# Crystals of space group I4/mmm: density, lattice parameter a and formation energy

For 9 crystals of space group I4/mmm, the table gives the density, lattice parameter a and formation energy as calculated with PW91. The calculations were run in GPAW 26.7.0.

```
crystal,density (g/cm³),a (Å),formation energy (eV/atom)
LuAu2B2C,12.0,3.8405,-0.0738
Si2Sn,4.9,3.3879,0.4216
Li3Ag,3.2,4.1699,-0.1759
Li3In,3.0,4.1597,-0.2592
VAl3,3.7,3.7724,-0.2903
LuNi2B2C,8.5,3.4704,-0.5254
Li3Pd,3.6,4.1174,-0.3179
TiAl3,3.3,3.8493,-0.4017
TaAl3,6.8,3.8608,-0.3214
```

The lattice parameter a ranges from 3.3879 Å for Si2Sn to 4.1699 Å for Li3Ag. The lattice parameter a and the density mostly move in opposite directions here: when the lattice parameter a is larger, the density tends to be lower.

Compare LuAu2B2C and Si2Sn: the lattice parameter a is larger for LuAu2B2C (3.8405 Å, against 3.3879 Å), but the density is higher (12.0 g/cm³, against 4.9 g/cm³). A further case is TaAl3 compared with VAl3. Their lattice parameter a values are 3.8608 Å and 3.7724 Å, so the larger lattice parameter a belongs to TaAl3, while their density values are 6.8 g/cm³ and 3.7 g/cm³, which means the density of TaAl3 is higher. Taking the 3 crystals that contain lithium on their own, their lattice parameter a averages 4.1490 Å, against 3.6969 Å for the rest.